Table of volume per atom and density for crystals that contain titanium

For 8 crystals that contain titanium I ran PBE calculations in VASP to get the volume per atom and density. The values are in the table. I took the mean atomic mass from the formula, not from the calculations.

```
crystal           volume per atom (Å³)  density (g/cm³)  mean atomic mass (u)
TiPt5 (F-43m)                    16.61            17.05                170.54
TiTl2Te3 (P-3m1)                 32.02             7.25                139.90
TiIn4 (Im-3m)                    27.85             6.05                101.43
TiTe (P6/mmm)                    27.87             5.23                 87.73
Ti2Sn (P-62m)                    19.25             6.17                 71.48
TiBrF3 (P6_3mc)                  18.55             3.31                 36.95
Ti2C (I4_1/amd)                  13.40             4.45                 35.91
Ti2B3 (P-6m2)                    10.35             4.11                 25.63
```

Of all rows, TiPt5 shows the highest density, at 17.05 g/cm³. The lowest density belongs to TiBrF3, at 3.31 g/cm³. The mean atomic mass and the density tend to rise together in this table, although a few rows break the pattern. One exception is TiIn4: its mean atomic mass is higher than that of Ti2Sn (101.43 u against 71.48 u), yet its density is lower (6.05 g/cm³ against 6.17 g/cm³). Densities from PBE are usually slightly low, because its volumes are slightly larger than measured.